**Computed minimum direct gaps, crystals of four elements**

Calculated minimum direct gaps for 18 crystals of four elements are tabulated here. Method: LDA, program: FLEUR MaX-R8.1. Relaxation was done separately, with r2SCAN, ahead of these calculations. Mean atomic mass comes from the formula alone, not from the calculations.

| crystal | structure | minimum direct gap (eV) | mean atomic mass (u) |
|---|---|---|---|
| KLaHf2O6 | P4/mmm | 3.51 | 63.1 |
| K2YAgBr6 | Fm-3m | 3.31 | 75.4 |
| AlAgSiS4 | I-4 | 3.01 | 41.6 |
| Ba3ZrSn2O9 | P-3m1 | 2.91 | 59.0 |
| Ba2ZrSnO6 | P4/mmm | 2.49 | 58.1 |
| Al2Au2SeS3 | C2 | 2.07 | 77.9 |
| YScInN3 | P3m1 | 1.91 | 48.5 |
| InPSe2S2 | C2 | 1.89 | 61.3 |
| BaCaSn2O6 | P4/mmm | 1.89 | 51.1 |
| Zn2BeSeS2 | P3m1 | 1.78 | 47.1 |
| YScGaN3 | P3m1 | 1.69 | 40.9 |
| Sr3Zr2PbO9 | P4/mmm | 1.69 | 53.1 |
| Mg2PbTe2Se | Imm2 | 1.51 | 98.3 |
| AlInAsP | P3m1 | 1.00 | 61.9 |
| Y2Sc3AlN6 | Cm | 0.42 | 35.3 |
| Y2ScInN4 | P4mm | 0.35 | 49.2 |
| ZnCdTeSe | Pmm2 | 0.30 | 96.1 |
| Ga2InAs2P | Imm2 | 0.26 | 72.5 |

Across these entries the minimum direct gap and the mean atomic mass vary without a clear pattern between them. The minimum direct gap is largest for KLaHf2O6 and smallest for Ga2InAs2P, at 3.51 eV and 0.26 eV.